**Values of mean nearest-neighbour distances for crystals of space group Cm that contain silver**

For 10 crystals of space group Cm that contain silver, the table gives the mean nearest-neighbour distances as calculated with MACE-MPA-0 in MACE 0.3.16. The mean atomic mass is not a result of the calculations but follows from the formula.

```
crystal       mean atomic mass (u)  mean nearest-neighbour distance (Å)
Na3Li2Ag3Se4                  60.2                                2.698
CuAgRh2                       94.3                                2.606
Al5NiCu2Ag2                   53.6                                2.484
InAg2                        110.2                                2.948
InCoAgSe3                     86.4                                2.458
InCd2AgSe4                    95.4                                2.643
Ag10P2S8ICl3                  67.9                                2.379
In3AgAu2Sn6                  129.9                                2.958
Na3Tl2Ag3Se4                  93.1                                2.777
NiCu4Ag                       70.1                                2.563
```

The mean nearest-neighbour distance and the mean atomic mass tend to increase together across the table. A counterexample is Na3Li2Ag3Se4, whose mean nearest-neighbour distance of 2.698 Å is larger than the 2.458 Å of InCoAgSe3, while its mean atomic mass, 60.2 u, is lower than the 86.4 u found for InCoAgSe3. The comparison of Al5NiCu2Ag2 with Ag10P2S8ICl3 runs counter to the tendency as well: a larger mean nearest-neighbour distance, 2.484 Å as opposed to 2.379 Å, goes with a mean atomic mass that is lower, 53.6 u as opposed to 67.9 u.